## Crystals of three elements and their calculated formation energy and density of states near the Fermi level

PBEsol calculations with GPAW were performed for 8 crystals of three elements, and the resulting formation energy and density of states near the Fermi level are given in the table. The mean atomic mass is not a calculated result but follows directly from the chemical formula.

| crystal | structure | formation energy (eV/atom) | mean atomic mass (u) | DOS within 0.2 eV of the Fermi level (states/eV per atom) |
|---|---|---|---|---|
| Ni3Sn2Sb2 | Cm | -0.2625 | 93.86 | 0.412 |
| MnCo2Pd5 | Cmmm | 0.0166 | 88.11 | 0.961 |
| TaPF | Cmmm | -1.0474 | 76.97 | 0.416 |
| GeSn3C2 | Imm2 | 0.6581 | 75.46 | 0.104 |
| ZrHfN2 | P6_3/mmc | -1.9607 | 74.43 | 0.118 |
| HfNiSi2 | Pmn2_1 | -0.6484 | 73.34 | 0.276 |
| WSiC2 | I-42d | 0.4572 | 58.99 | 0.624 |
| Ti2MoN3 | P-3m1 | -1.3836 | 38.95 | 0.507 |

The formation energies are not ordered in any evident manner by the densities of states near the Fermi level. The highest density of states near the Fermi level is found for MnCo2Pd5 (0.961 states/eV per atom), the lowest for GeSn3C2 (0.104 states/eV per atom).